Values: formation energy and shear modulus of 13 crystals of space group Im-3m, obtained from PBEsol calculations run in VASP.

| crystal | formation energy (eV/atom) | shear modulus (GPa) |
|---|---|---|
| Se3S | 0.19 | 12 |
| Sr3Ca4La | 0.07 | 10 |
| CsK3Au4 | -0.11 | 9 |
| Y4InCu3 | -0.25 | 38 |
| Ga4Co3Ir | -0.32 | 66 |
| Ti4FeRe3 | -0.40 | 99 |
| Ti4Fe3Re | -0.43 | 105 |
| Al4NiOs3 | -0.46 | 105 |
| Li3ScPd4 | -0.55 | 42 |
| Al4Co3Os | -0.57 | 133 |
| Al4NiRu3 | -0.68 | 112 |
| Al3Ru4Si | -0.69 | 124 |
| Al4NiRh3 | -0.96 | 49 |

Crystals with a higher formation energy mostly have a lower shear modulus. Compare Ti4Fe3Re and Al4NiRh3: the formation energy is -0.43 eV/atom against -0.96 eV/atom, so higher for Ti4Fe3Re, but the shear modulus of Ti4Fe3Re, 105 GPa, is higher than the 49 GPa of Al4NiRh3. Mean formation energy: -0.67 eV/atom for the 5 crystals that contain aluminium, -0.23 eV/atom for the rest. The formation energy is highest for Se3S, at 0.19 eV/atom, and lowest for Al4NiRh3, at -0.96 eV/atom.